**Calculated effective electron mass and minimum direct gap of crystals that contain gallium**

The table below lists the effective electron mass and minimum direct gap of 9 crystals that contain gallium, all of which were calculated with LDA in GPAW. Before these calculations, the structures of the crystals had been relaxed with a different method, r2SCAN+D3(BJ).

<table>
<tr><th>crystal</th><th>structure</th><th>electron mass (mₑ)</th><th>minimum direct gap (eV)</th></tr>
<tr><td>AlGa3B2N6</td><td>Cm</td><td>0.376</td><td>1.62</td></tr>
<tr><td>GaInSeS2</td><td>Cmc2_1</td><td>0.153</td><td>1.42</td></tr>
<tr><td>Al2GaTe3</td><td>C2/m</td><td>0.228</td><td>1.28</td></tr>
<tr><td>Ga2SeS</td><td>C2/m</td><td>0.140</td><td>0.99</td></tr>
<tr><td>GaTe</td><td>C2/m</td><td>0.154</td><td>0.87</td></tr>
<tr><td>GaSe</td><td>R3m</td><td>0.103</td><td>0.74</td></tr>
<tr><td>GaSe</td><td>P6_3mc</td><td>0.101</td><td>0.73</td></tr>
<tr><td>Ga7InSe7S</td><td>P3m1</td><td>0.109</td><td>0.68</td></tr>
<tr><td>GaIn3Se3S</td><td>Cm</td><td>0.095</td><td>0.37</td></tr>
</table>

- At 0.376 mₑ, the effective electron mass of AlGa3B2N6 is the largest in the table, whereas GaIn3Se3S has the smallest effective electron mass, with 0.095 mₑ.
- The minimum direct gap and the effective electron mass appear to be linked, since a larger minimum direct gap generally comes with a larger effective electron mass in this set.
- Not all crystals fit this pattern, as the case of GaInSeS2 and Al2GaTe3 shows: the minimum direct gap of GaInSeS2 is larger (1.42 eV against 1.28 eV), while its effective electron mass is smaller (0.153 mₑ against 0.228 mₑ).
- Taking only the 6 crystals that contain selenium, the mean effective electron mass is 0.117 mₑ, while for the remaining crystals it is 0.253 mₑ.